## Crystals of four elements: mean nearest-neighbour distance and band gap

Here 13 crystals of four elements appear with their mean nearest-neighbour distance and band gap, each computed with PBEsol using GPAW 26.7.0.

| crystal | structure | mean nearest-neighbour distance (Å) | band gap (eV) |
|---|---|---|---|
| Sn5Te2Se2S | Imm2 | 2.9550 | 0.0 |
| MnCr3GaSn | P4mm | 2.4831 | 0.0 |
| NiCuAg2Sn2 | Immm | 2.6481 | 0.0 |
| Li4AlGaRh2 | P-4m2 | 2.5648 | 0.0 |
| ZnPbAsP | P3m1 | 2.4821 | 0.0 |
| TaVBe2C2 | P-6m2 | 1.9642 | 0.0 |
| AlIn2Sb2P | I-4m2 | 2.6214 | 0.2 |
| Tl2SnPbI6 | P4/mmm | 3.2989 | 0.4 |
| WMo2TeO12 | Cm | 1.8064 | 0.8 |
| AlInHgTe4 | I-4 | 2.6878 | 1.0 |
| CsPbBrCl2 | Pmn2_1 | 2.9745 | 3.0 |
| ZrHfGe2O6 | R3m | 1.9933 | 3.5 |
| NaLaHf2O6 | I-42m | 2.1642 | 4.0 |

Sorting by the mean nearest-neighbour distance leaves the band gap without any clear pattern. The calculations do not establish that all of these crystals can be made. Some of them are purely theoretical.